## Computed ionisation energy, minimum direct gap and electron affinity of films that contain selenium

The ionisation energy, minimum direct gap and electron affinity of 6 films that contain selenium were determined by PBEsol+D3(BJ) calculations in VASP 6.6.1 and are presented below. Structural relaxation preceded the present calculations and was carried out with PBEsol.

| crystal | crystal structure | film | ionisation energy (eV) | minimum direct gap (eV) | electron affinity (eV) |
|---|---|---|---|---|---|
| K4TeSe(11-20) | R-3m | 11.1 Å | 3.8 | 1.9 | 1.944 |
| Na2Li2TeSe(11-20) | R3m | 11.8 Å | 4.6 | 2.2 | 2.369 |
| Sb4Te3Se3(010) | C2/m | 4.1 Å | 5.1 | 1.3 | 3.748 |
| MgZnSe2(11-20) | R3m | 10.2 Å | 5.9 | 2.1 | 3.755 |
| BaSeS3(001) | P2_1/m | 13.6 Å | 4.9 | 1.0 | 3.907 |
| CdSe(10-10) | wurtzite | 7.4 Å | 5.7 | 1.3 | 4.368 |

Crystals with a higher ionisation energy tend to have a larger electron affinity. This tendency is not without exceptions. Although Sb4Te3Se3(010) has the higher ionisation energy (5.1 eV against 4.9 eV for BaSeS3(001)), its electron affinity of 3.748 eV is smaller than that of BaSeS3(001), 3.907 eV.

Crystals that contain tellurium, 3 in number, show a mean ionisation energy of 4.5 eV, whereas the others show a mean of 5.5 eV. Among the crystals considered, MgZnSe2(11-20) has the highest ionisation energy (5.9 eV), while K4TeSe(11-20) has the lowest (3.8 eV).